# Results for crystals of the WC type that contain aluminium: lattice parameter c and density

The lattice parameter c and density in this table rest on calculations with PET-MAD-S 1.6 in UPET and cover 8 crystals of the WC type that contain aluminium.

| crystal | c (Å) | density (g/cm³) |
|---|---|---|
| AlN | 2.5604 | 4.0 |
| AlRu | 3.8990 | 7.6 |
| AlCu | 4.0358 | 5.6 |
| AlAg | 4.4706 | 6.8 |
| LiAl | 4.5996 | 1.7 |
| ZnAl | 4.6334 | 4.9 |
| ZrAl | 5.0132 | 5.1 |
| AlIn | 5.0836 | 5.6 |

Knowing the lattice parameter c of a crystal here says little about its density. Compare LiAl and ZnAl. Their lattice parameters c almost agree, 4.5996 Å against 4.6334 Å, but their densities differ clearly, 1.7 g/cm³ against 4.9 g/cm³. At 7.6 g/cm³, the density of AlRu is the highest in the table. The lowest density belongs to LiAl, with 1.7 g/cm³.